Below are calculated values of work function and mean nearest-neighbour distance for 9 films that contain palladium. The calculations used PBE in Quantum ESPRESSO.

| crystal | crystal structure | film | work function (eV) | mean nearest-neighbour distance (Å) |
|---|---|---|---|---|
| ScAl3Pd2(111) | – | 14 Å, Sc at the surface | 2.91 | 2.581 |
| YAlPd(10-10) | P-62m | 6.2 Å | 2.94 | 2.711 |
| La3Ga4Pd2(10-11) | – | 9 Å, Pd at the surface | 3.44 | 2.709 |
| HfPdSi(001) | Pnma | 7.6 Å | 3.89 | 2.578 |
| LaPd2Sb2(100) | P4/nmm | 7.0 Å | 4.07 | 2.782 |
| PdSi(001) | P4/nmm | 15.1 Å | 4.17 | 2.465 |
| Co6Pd(100) | C2/m | 12.6 Å | 4.65 | 2.447 |
| PdSe2(110) | Pa-3 | 4.4 Å | 4.94 | 2.399 |
| Pd2Pt6Si3Ge(100) | – | 8 Å, Pd at the surface | 4.97 | 2.434 |

Crystals with a larger mean nearest-neighbour distance mostly have a smaller work function. The tendency has exceptions. LaPd2Sb2(100) and ScAl3Pd2(111) do not fit the tendency. The mean nearest-neighbour distance is 2.782 Å for LaPd2Sb2(100) and 2.581 Å for ScAl3Pd2(111). The work function is 4.07 eV for LaPd2Sb2(100) and 2.91 eV for ScAl3Pd2(111), so the work function of LaPd2Sb2(100) is larger. A similar mean nearest-neighbour distance does not mean a similar work function. ScAl3Pd2(111) has 2.581 Å and 2.91 eV, while HfPdSi(001) has 2.578 Å and 3.89 eV. The work function is largest for Pd2Pt6Si3Ge(100), with 4.97 eV. It is smallest for ScAl3Pd2(111), with 2.91 eV.